# Computed formation energy, basal-plane lattice thermal conductivity at 300 K and volume per atom of selected crystals of three elements

Calculations with r2SCAN in the unnamed plane-wave code were carried out for 11 crystals of three elements, and the resulting formation energy, basal-plane lattice thermal conductivity at 300 K and volume per atom are collected below. The column of mean atomic mass is derived from the chemical formula alone.

```
crystal          mean atomic mass (u)  formation energy (eV/atom)  basal-plane lattice thermal conductivity at 300 K (W/(m K))  volume per atom (Å³)
MgHfO3 (R3c)                       50                      -3.438                                                        11.54                 11.36
MgZnS2 (I-42d)                     38                      -1.320                                                        14.31                 21.10
CdZnS2 (I-42d)                     60                      -0.905                                                        11.10                 22.26
KInTe2 (I4/mcm)                   102                      -0.893                                                         0.72                 35.20
MgHgSe2 (I-42d)                    96                      -0.849                                                         0.93                 27.82
Zn3TeS2 (P3m1)                     65                      -0.779                                                        11.25                 22.42
AlGa3P4 (P3m1)                     45                      -0.571                                                        71.00                 20.34
MgHg2Te3 (P3m1)                   135                      -0.478                                                         1.63                 34.91
Ga5Sb3P2 (R3m)                     78                      -0.264                                                        19.92                 25.31
Ga5Sb4As (R3m)                     91                      -0.255                                                        22.38                 27.63
Ga2In5Sb7 (R3m)                   112                      -0.222                                                        10.91                 33.42
```

For AlGa3P4, a basal-plane lattice thermal conductivity at 300 K of 71.00 W/(m K) is obtained, the highest in the table. The lowest, 0.72 W/(m K), is obtained for KInTe2. Crystals with a higher basal-plane lattice thermal conductivity at 300 K tend to have a smaller volume per atom, though not without exceptions. The tendency does not hold for Ga5Sb4As compared with MgHfO3. With basal-plane lattice thermal conductivity at 300 K values of 22.38 W/(m K) and 11.54 W/(m K), their volumes per atom are 27.63 Å³ and 11.36 Å³, so the volume per atom of Ga5Sb4As is larger. Among the 4 crystals that contain gallium, the basal-plane lattice thermal conductivity at 300 K averages 31.05 W/(m K), against 7.35 W/(m K) among the others.